### Calculated transverse speed of sound and mean nearest-neighbour distance for crystals of space group Pmm2 that contain iridium

All values in the table come from MACE-MPA-0 calculations in MACE, and they cover the transverse speed of sound and mean nearest-neighbour distance of 8 crystals of space group Pmm2 that contain iridium.

```
crystal,transverse speed of sound (km/s),mean nearest-neighbour distance (Å)
PtIrWMo,2.88,2.74
PtIrRuW,2.85,2.72
Al4Ni2PtIr,2.32,2.51
AgIrW2,2.16,2.75
PtIrW2,2.79,2.75
Cu3Ir,2.11,2.60
NiIrSi2,2.62,2.37
Al4Ni2RhIr,3.06,2.51
```

No clear link shows up between the transverse speed of sound and the mean nearest-neighbour distance in this set.